**Work function and density of states near the Fermi level for a set of films with (010) faces**

Calculations with LDA, carried out in VASP, yielded the work function and density of states near the Fermi level of the 20 films with (010) faces shown in the table. Before the present calculations, all structures had been relaxed using PBEsol.

| crystal | crystal structure | film | work function (eV) | DOS within 0.2 eV of the Fermi level (states/eV per atom) |
|---|---|---|---|---|
| NiPtRu2(010) | Cm | 5.3 Å | 5.14 | 1.55 |
| NbMo(010) | Cmmm | 4.5 Å | 4.78 | 1.28 |
| FeCo(010) | Cmmm | 8.0 Å | 5.27 | 1.16 |
| WMo3(010) | Immm | 4.4 Å | 4.71 | 1.09 |
| ZrTiSi4(010) | Amm2 | 5.4 Å | 4.60 | 0.81 |
| WMo2(010) | Fmmm | 11.1 Å | 4.88 | 0.78 |
| TaMo(010) | Cmmm | 13.8 Å | 4.90 | 0.76 |
| Al2CoPt(010) | Pmc2_1 | 15.5 Å | 5.08 | 0.70 |
| TiNi8Si2Ge(010) | – | 10 Å, Ti at the surface | 3.69 | 0.67 |
| Ni8Si2GeSn(010) | – | 10 Å, Sn at the surface | 4.73 | 0.63 |
| ZrHfSi2(010) | Pmc2_1 | 15.7 Å | 4.10 | 0.58 |
| CoTe2(010) | Pnnm | 18.6 Å | 4.94 | 0.57 |
| CuAuSn2(010) | Imm2 | 15.7 Å | 4.73 | 0.49 |
| TiIrO4(010) | Cmmm | 12.9 Å | 6.15 | 0.49 |
| MoCS(010) | Cmc2_1 | 15.1 Å | 5.10 | 0.48 |
| Si3GeSn6Pb2(010) | – | 8 Å, Pb at the surface | 4.29 | 0.47 |
| PtGe2(010) | Pnnm | 15.5 Å | 4.82 | 0.46 |
| CuPtSn2(010) | Pnnm | 3.5 Å | 4.59 | 0.40 |
| PdSi(010) | Pnma | 6.9 Å | 4.91 | 0.37 |
| WP2(010) | Cmc2_1 | 16.7 Å | 5.13 | 0.33 |

Within this set, the work function gives no clear indication of the density of states near the Fermi level.